Computed lattice parameter a and density across crystals of space group Fd-3m

For 10 crystals of space group Fd-3m, the table gives lattice parameter a and density. The values come from EAM calculations that I run in LAMMPS 22 Jul 2025. Unlike the other columns, the mean atomic mass follows directly from the formula.

```
crystal	mean atomic mass (u)	a (Å)	density (g/cm³)
FeNi	57.27	6.963	9.0
MgAl	25.64	8.510	2.2
WMo	139.90	6.332	14.6
NiPd	82.56	7.504	10.4
AlCu	45.26	7.727	5.2
Nb	92.91	7.743	8.0
PdPt	150.75	7.782	17.0
FeCo	57.39	7.123	8.4
TaW	182.39	6.449	18.1
Pd	106.42	7.198	11.4
```

The density is highest for TaW, at 18.1 g/cm³, and lowest for MgAl, at 2.2 g/cm³. As a rule, though not a strict one, a crystal with a higher mean atomic mass also has a higher density.

Nb and FeNi go against this: Nb has the higher mean atomic mass (92.91 u against 57.27 u), yet its density is lower, 8.0 g/cm³ against 9.0 g/cm³. The lower density of Nb comes from the room its atoms take up. They occupy 19.35 Å³ each, while those of FeNi occupy 10.55 Å³, and this more than offsets the heavier atoms of Nb.